We calculated volume per atom and density for 7 crystals of the CsCl type with PBEsol, running VASP 6.6.1. The values follow. The mean atomic mass column follows directly from each formula.

| crystal | volume per atom (Å³) | mean atomic mass (u) | density (g/cm³) |
|---|---|---|---|
| NiGe | 12.58 | 65.7 | 8.7 |
| TlI | 35.43 | 165.6 | 7.8 |
| SrO | 14.72 | 51.8 | 5.8 |
| SrCd | 31.56 | 100.0 | 5.3 |
| ZnS | 15.43 | 48.7 | 5.2 |
| YP | 20.21 | 59.9 | 4.9 |
| ClO | 11.75 | 25.7 | 3.6 |

- The volume per atom is largest for TlI and smallest for ClO.
- Broadly, mean atomic mass rises with volume per atom.
- ZnS and NiGe go against this tendency. The volume per atom of ZnS is 15.43 Å³ and that of NiGe is 12.58 Å³, but the mean atomic mass of ZnS, 48.7 u, is lower than that of NiGe, 65.7 u.